**Table of mean nearest-neighbour distance and density for crystals that contain aluminium**

The table below lists the mean nearest-neighbour distance and density of 8 crystals that contain aluminium, calculated with HSE12 in the unnamed code. The mean atomic mass in the table is not a calculated result but follows directly from the chemical formula.

```
crystal,mean nearest-neighbour distance (Å),density (g/cm³),mean atomic mass (u)
Al8Co (I4/mmm),2.65,3.4,30.5
TiNbAl4 (Amm2),2.70,4.4,41.5
TiAlCu2 (P4/mmm),2.60,6.1,50.5
Al2Ru (Pnma),2.54,6.3,51.7
TiAlAg2 (P4/mmm),2.80,7.2,72.6
Al2Os (Pnma),2.57,9.8,81.4
Al2CoPd6 (Cm),2.54,9.6,83.5
TiAlPt2 (P4/mmm),2.66,13.2,116.3
```

A similar mean nearest-neighbour distance does not imply a similar mean atomic mass. For Al8Co and TiAlPt2, the mean nearest-neighbour distance is 2.65 Å and 2.66 Å, respectively, while the mean atomic mass is 30.5 u and 116.3 u. Knowledge of the mean nearest-neighbour distance of a crystal in this table gives little indication of its mean atomic mass.